**Calculated density and volume per atom for crystals that contain selenium**

The table lists density and volume per atom for 14 crystals that contain selenium, calculated with PBE+D3(BJ) in the unnamed plane-wave code. The mean atomic mass is not a calculated result. It follows from the formula.

```
crystal,structure,mean atomic mass (u),density (g/cm³),volume per atom (Å³)
Pt2Te2SeS,P3m1,126.07,10.0,20.96
W4Se5S3,Cm,102.20,8.9,18.97
Pt2SeS3,P3m1,94.22,8.8,17.87
WMoTeSe3,P3m1,107.38,8.6,20.84
AuBSe2,P3m1,91.43,8.0,19.02
VPtSe4,P-3m1,93.65,7.8,20.03
Hf2TeSe2S,P3m1,112.43,7.6,24.62
ZrPtSe4,P2/m,100.36,7.5,22.22
Bi2Sb2Te3Se3,Cm,128.12,7.1,29.88
BiSbTeSe2,R3m,123.26,7.1,28.85
Mo2Se3S,P3m1,76.81,6.7,19.09
ZnHgSeS,R3m,94.25,6.5,24.13
Te5Se,C2,119.50,6.4,30.78
Ga3InSe3S,P3m1,74.12,5.0,24.78
```

Of all entries, Te5Se has the largest volume per atom at 30.78 Å³, while Pt2SeS3 has the smallest at 17.87 Å³. As a rule, though not without exceptions, a crystal with a higher density has a smaller volume per atom. Not every pair follows this. For Pt2Te2SeS the density is 10.0 g/cm³, for AuBSe2 it is 8.0 g/cm³, yet the volume per atom of Pt2Te2SeS, at 20.96 Å³, is larger than the 19.02 Å³ of AuBSe2. Mean atomic mass: 126.07 u for Pt2Te2SeS, 91.43 u for AuBSe2. This alone explains why Pt2Te2SeS is the denser crystal even with more volume per atom, since density is mean atomic mass over volume per atom. The density of ZnHgSeS is 6.5 g/cm³, that of Te5Se is 6.4 g/cm³, nearly the same. The volume per atom is 24.13 Å³ for ZnHgSeS but 30.78 Å³ for Te5Se.